### Results for crystals of four elements: calculated Poisson's ratio and density

Calculations with PBEsol in GPAW provided the Poisson's ratio and density of 15 crystals of four elements, which are presented in the following table.

| crystal | structure | Poisson's ratio | density (g/cm³) |
|---|---|---|---|
| Rb2KNaS6 | Cm | 0.29 | 2.696 |
| Rb2NaYCl6 | Fm-3m | 0.28 | 2.807 |
| KLiMgTe2 | I-4m2 | 0.33 | 3.601 |
| Ge2PNO | Cc | 0.19 | 4.160 |
| SiGeAs2O | Cc | 0.17 | 4.345 |
| Al2InBiP2 | Cm | 0.28 | 4.819 |
| BaScGeH | P-6m2 | 0.26 | 4.833 |
| CsTiTlH6 | P3m1 | 0.24 | 4.950 |
| LiAlCd2Te4 | I-42m | 0.33 | 5.043 |
| MgZn2CdO4 | Pm | 0.38 | 5.374 |
| Cd4Te2SeS | P-42m | 0.36 | 5.665 |
| GeSnTeS | R3m | 0.23 | 5.852 |
| In3AgSb2Te2 | P-4m2 | 0.33 | 5.881 |
| GeSn2Te2Se | P3m1 | 0.23 | 6.446 |
| Ba2WMoO6 | Fm-3m | 0.28 | 8.278 |

Taken across the table, Poisson's ratio and density vary without any evident pattern between them. With a Poisson's ratio of 0.38, MgZn2CdO4 stands at the top of the set. SiGeAs2O stands at the bottom, with 0.17.